The table below collects the density and density of states near the Fermi level of 8 crystals that contain rhenium, all of which were calculated with PBEsol in GPAW 26.7.0.

```
crystal    structure  density (g/cm³)  DOS within 0.2 eV of the Fermi level (states/eV per atom)
V3Re7           P3m1             16.9                                                       1.28
Re6GePbC2     P4/mmm             17.1                                                       0.97
RuRe            P3m1             17.1                                                       0.75
TaRe2WP4        Amm2             12.5                                                       0.50
ScRe2SiC        Cmcm             10.3                                                       0.45
SrReTeO6        P312              6.3                                                       0.43
Na4ReSN2      P4/mmm              4.2                                                       0.18
ReWO6         P4/mmm              7.2                                                       0.16
```

The density and the density of states near the Fermi level broadly move together in this set, so that crystals with a higher density mostly show a higher density of states near the Fermi level as well. RuRe runs against this tendency: its density of 17.1 g/cm³ is higher than that of V3Re7 (16.9 g/cm³), yet its density of states near the Fermi level, 0.75 states/eV per atom, is lower than the 1.28 states/eV per atom found for V3Re7. A close match in density does not guarantee a similar density of states near the Fermi level: V3Re7 and RuRe, with 16.9 g/cm³ and 17.1 g/cm³, have a density of states near the Fermi level of 1.28 states/eV per atom and 0.75 states/eV per atom respectively. Within this set, V3Re7 has the highest density of states near the Fermi level, at 1.28 states/eV per atom, whereas ReWO6 has the lowest density of states near the Fermi level, at 0.16 states/eV per atom.